What follows is a set of 13 films with (11-20) faces, with the minimum direct gap, ionisation energy, mean nearest-neighbour distance and electron affinity of each worked out by calculation with PBE+D3(BJ) in CP2K.

```
crystal	crystal structure	film	minimum direct gap (eV)	ionisation energy (eV)	mean nearest-neighbour distance (Å)	electron affinity (eV)
InN(11-20)	wurtzite	7.1 Å	0.6	5.44	2.1295	4.897
Al2AsP(11-20)	R3m	9.9 Å	1.3	5.40	2.3697	4.532
CdSiAs2(11-20)	R3m	4.1 Å	1.1	5.29	2.3849	4.197
CaCdAsBr(11-20)	P-6m2	4.8 Å	2.0	4.84	2.7360	2.812
CaCd2P2(11-20)	P-3m1	6.5 Å	0.4	4.46	2.6719	4.067
RbLuSe2(11-20)	R-3m	6.2 Å	1.5	3.94	2.8970	2.433
SrCd2Sb2(11-20)	–	9 Å, Sb at the surface	0.6	3.91	2.9583	3.300
SrCd2SbAs(11-20)	–	9 Å, As at the surface	0.4	3.70	2.8531	3.302
NaLaO2(11-20)	R-3m	7.2 Å	2.5	3.65	2.2864	1.233
SrCd2SbP(11-20)	–	9 Å, P at the surface	0.5	3.61	2.7862	3.158
Sr4BrN2F(11-20)	–	8 Å, Br at the surface	0.8	2.68	2.5031	1.891
Sr4N2ClF(11-20)	–	8 Å, Cl at the surface	0.8	2.38	2.4993	1.607
Sr2NF(11-20)	–	8 Å, F at the surface	0.6	2.21	2.4552	1.611
```

As a loose trend, the ionisation energy is higher in those crystals whose electron affinity is larger. The trend is not without exceptions. The electron affinity of SrCd2SbAs(11-20) is larger than that of CaCdAsBr(11-20), 3.302 eV compared with 2.812 eV, but the ionisation energy of SrCd2SbAs(11-20) is lower: 3.70 eV against 4.84 eV. A mean ionisation energy of 2.42 eV for the 3 crystals that contain fluorine compares with 4.42 eV for all the others. The ionisation energy spans the range from 2.21 eV for Sr2NF(11-20) to 5.44 eV for InN(11-20).